The table lists the minimum direct gap, density and volume per atom of 10 crystals that contain phosphorus, calculated with PBE in GPAW 26.7.0. Unlike the other columns, the mean atomic mass comes from the formula, not from the calculations.

| crystal | structure | minimum direct gap (eV) | density (g/cm³) | mean atomic mass (u) | volume per atom (Å³) |
|---|---|---|---|---|---|
| Ti2AlPt2P | R3m | 0.666 | 8.62 | 91 | 17.459 |
| Sr2HgP2 | Ibam | 0.587 | 5.20 | 88 | 27.955 |
| Y2CdP2Br2 | R3m | 0.525 | 4.06 | 73 | 29.913 |
| Na4CuAuP2 | C2/m | 0.573 | 4.11 | 52 | 20.934 |
| GaP | Pa-3 | 0.176 | 4.28 | 50 | 19.522 |
| Li2ZnCdP2 | P-4m2 | 0.942 | 4.02 | 42 | 17.473 |
| GaAlP2 | Pmn2_1 | 1.670 | 3.12 | 40 | 21.112 |
| GaAlP2 | R3m | 1.727 | 3.12 | 40 | 21.120 |
| Li6BiP | P-6m2 | 1.108 | 3.24 | 35 | 18.019 |
| NaZnP2HO7 | P-1 | 4.570 | 3.20 | 22 | 11.381 |

As a tendency, the mean atomic mass is higher where the density is higher. An exception: GaP has a higher density than Y2CdP2Br2 (4.28 g/cm³ against 4.06 g/cm³), and still its mean atomic mass of 50 u is lower than that of Y2CdP2Br2, 73 u. Although Y2CdP2Br2 has heavier atoms than GaP, its volume per atom is 29.913 Å³ against 19.522 Å³. As density is mean atomic mass over volume per atom, this makes Y2CdP2Br2 the less dense. The density of Y2CdP2Br2, 4.06 g/cm³, is close to that of Li2ZnCdP2, 4.02 g/cm³. The mean atomic mass is not: 73 u for Y2CdP2Br2, 42 u for Li2ZnCdP2.